Table of densities for crystals of space group I4/mmm that contain antimony

Listed here are densities for 13 crystals of space group I4/mmm that contain antimony. They were obtained from calculations with the unnamed code at the PBE level. The mean atomic mass is not a calculated quantity. It follows directly from the chemical formula.

```
crystal,mean atomic mass (u),density (g/cm³)
SbS3,54.48,4.37
SbC2,48.59,4.50
ZrSb2S4,66.14,4.64
LiSb2,83.49,5.45
Ge2Sb3O,87.76,5.82
SbI2,125.19,5.95
SbSe2,93.23,6.55
SbAs3,86.63,6.56
GaSb4,111.35,6.60
HgSb2,148.04,6.67
GeSb2,105.38,6.70
In3Sb,116.55,6.88
InSb3,120.03,7.11
```

A higher mean atomic mass mostly goes with a higher density in this set. SbI2 and GeSb2 do not follow this tendency. SbI2 has the higher mean atomic mass (125.19 u against 105.38 u), but its density (5.95 g/cm³) is lower than that of GeSb2 (6.70 g/cm³).

SbI2 has heavier atoms than GeSb2 and is still less dense. The larger volume per atom explains this: 34.91 Å³ against 26.11 Å³, with density equal to mean atomic mass divided by volume per atom. A further exception is HgSb2. Its mean atomic mass is higher than that of In3Sb (148.04 u against 116.55 u), yet its density is lower (6.67 g/cm³ against 6.88 g/cm³). Despite its heavier atoms, HgSb2 has the lower density. Its atoms take up more room (36.86 Å³ against 28.14 Å³ for In3Sb), and density is mean atomic mass divided by volume per atom. PBE usually gives volumes slightly larger than measured, and hence densities slightly too low.